**Computed band gap and ionisation energy across films with (010) faces**

Below you'll find band gap and ionisation energy of 19 films with (010) faces, as calculated with HSE06@PBE in GPAW 26.7.0. The crystal structures had been relaxed with PBEsol before these calculations.

| crystal | crystal structure | film | band gap (eV) | ionisation energy (eV) |
|---|---|---|---|---|
| Si5Sn(010) | Imm2 | 5.9 Å, H-capped | 1.80 | 4.68 |
| Si2Ge(010) | Imma | 11.7 Å, H-capped | 1.45 | 4.77 |
| SiGe(010) | C2/c | 11.8 Å, H-capped | 1.56 | 4.81 |
| HfO2(010) | P2_1/c | 5.2 Å | 3.43 | 5.09 |
| AlGa3SbAs3(010) | Cm | 8.2 Å | 1.47 | 5.25 |
| GaInAsP(010) | Cm | 8.1 Å | 1.76 | 5.49 |
| BiSbSe3(010) | Cc | 7.5 Å | 1.70 | 5.57 |
| AlGaInAs3(010) | Imm2 | 4.1 Å | 2.06 | 5.59 |
| AlGa2As3(010) | Imm2 | 6.0 Å | 0.82 | 5.59 |
| GaAlP2(010) | Pmc2_1 | 6.7 Å | 2.52 | 5.96 |
| AlInP2(010) | Cm | 8.0 Å | 2.53 | 5.96 |
| Al2GaN3(010) | Imm2 | 14.1 Å | 3.60 | 6.56 |
| ZrHfO4(010) | P2_1/m | 5.2 Å | 4.67 | 6.57 |
| Li2AlGaO4(010) | C2/m | 4.3 Å | 3.68 | 6.64 |
| Ga2S3(010) | Cc | 9.6 Å | 2.97 | 6.90 |
| GaBSO2(010) | Ima2 | 18.0 Å | 2.24 | 6.96 |
| MgZn3O4(010) | Cm | 4.9 Å | 3.63 | 7.28 |
| PbF2(010) | Pnma | 3.9 Å | 5.89 | 7.87 |
| CaF2(010) | Pnma | 7.1 Å | 8.66 | 9.66 |

CaF2(010) has the largest band gap here (8.66 eV), and AlGa2As3(010) the smallest (0.82 eV). Crystals with a higher ionisation energy mostly have a larger band gap as well, though not in every case. Against the tendency, AlGa2As3(010) and Si5Sn(010) stand the other way round in band gap: AlGa2As3(010) has the higher ionisation energy (5.59 eV vs. 4.68 eV), but a band gap of 0.82 eV, which is smaller than 1.80 eV. If you take the 4 crystals that contain arsenic, their band gap averages 1.53 eV, while the rest come to 3.36 eV.